**Results for crystals that contain niobium: densities of states near the Fermi level**

For 13 crystals that contain niobium, the densities of states near the Fermi level were calculated with r2SCAN+rVV10 using VASP, and the results are gathered in the following table. The crystal structures used in these calculations had previously been relaxed with r2SCAN. The column of mean atomic masses stands apart from the rest, as these values follow from the formula rather than from the calculations.

| crystal | structure | mean atomic mass (u) | DOS within 0.2 eV of the Fermi level (states/eV per atom) |
|---|---|---|---|
| NbPt2Mo5 | P-4m2 | 120.35 | 1.051 |
| TaNbCo3Ru3 | P-4m2 | 94.23 | 1.025 |
| NbCo6W | P4/mmm | 78.79 | 0.864 |
| Nb3W2 | Fmmm | 129.28 | 0.818 |
| Nb3Ru | Cmcm | 94.95 | 0.619 |
| Nb2Mo3 | C2/m | 94.73 | 0.519 |
| Nb2MoCN2 | P3m1 | 53.63 | 0.481 |
| NbPbO3 | cubic perovskite | 69.62 | 0.395 |
| NbSi3C4 | R3m | 28.15 | 0.348 |
| Nb2AsC | P6_3/mmc | 68.19 | 0.328 |
| NbWO5 | I4mm | 50.96 | 0.273 |
| NbWSi2Ge2 | C2/m | 79.70 | 0.246 |
| Sr2NbBiO6 | P4/mmm | 57.31 | 0.124 |

On the whole, crystals with a higher mean atomic mass also tend to have a higher density of states near the Fermi level, although the tendency is not without exceptions. The comparison between NbWSi2Ge2 and Nb2MoCN2 does not fit this picture. The mean atomic mass of NbWSi2Ge2 is 79.70 u, higher than the 53.63 u of Nb2MoCN2, but the density of states near the Fermi level of NbWSi2Ge2 is lower, at 0.246 states/eV per atom compared with 0.481 states/eV per atom. NbCo6W and NbWSi2Ge2 have nearly the same mean atomic mass, 78.79 u and 79.70 u, yet their values of density of states near the Fermi level differ clearly, at 0.864 states/eV per atom and 0.246 states/eV per atom.